Listed below are the mean nearest-neighbour distance, maximum zone-centre phonon frequency without LO shift, density and elastic constant C11 of 14 crystals of three elements. All values were obtained from PET-OMat-S calculations in UPET 0.3.1.

```
crystal   structure  mean nearest-neighbour distance (Å)  max. phonon at Γ, no LO shift (cm⁻¹)  density (g/cm³)  C11 (GPa)
Sc2GeTe       I-42d                               2.7000                                 255.3             3.71       44.9
SnC5N8          I-4                               1.3987                                1494.1             3.82      132.1
Sc7AlN8        R-3m                               2.2265                                 659.0             4.22      399.3
MgFeO2         R-3m                               2.1475                                 510.3             4.60      237.6
Ti4NbN5        R-3m                               2.1336                                 573.5             5.95      453.9
InAlN2         R-3m                               2.1554                                 583.7             6.59      374.4
InCu2Sb      P4/mmm                               2.9127                                 132.6             8.11       69.7
GaFe2Co3     P4/mmm                               2.4587                                 283.6             8.49      229.0
Cu2AuSn        P3m1                               2.6321                                 210.8            10.69       83.5
MgAuPd2    P4_2/mmc                               2.7413                                 307.4            11.04      118.4
MnAu2Sn     Heusler                               2.9069                                 121.1            12.46       91.1
PtIrMo6        Pm-3                               2.5538                                 252.5            12.85      390.2
Pt4SiGe       P-6m2                               2.5455                                 328.9            15.63      218.8
CoNi3Pt4       P4mm                               2.5879                                 236.3            15.74      278.6
```

Among the listed crystals, the elastic constant C11 is highest for Ti4NbN5 (453.9 GPa) and lowest for Sc2GeTe (44.9 GPa). Crystals with a larger mean nearest-neighbour distance tend to have a lower elastic constant C11, although not without exception. Compared with SnC5N8, PtIrMo6 has a larger mean nearest-neighbour distance (2.5538 Å against 1.3987 Å) and nevertheless a higher elastic constant C11 (390.2 GPa against 132.1 GPa). Cu2AuSn and CoNi3Pt4 have nearly the same mean nearest-neighbour distance (2.6321 Å and 2.5879 Å) but clearly different values of elastic constant C11 (83.5 GPa and 278.6 GPa).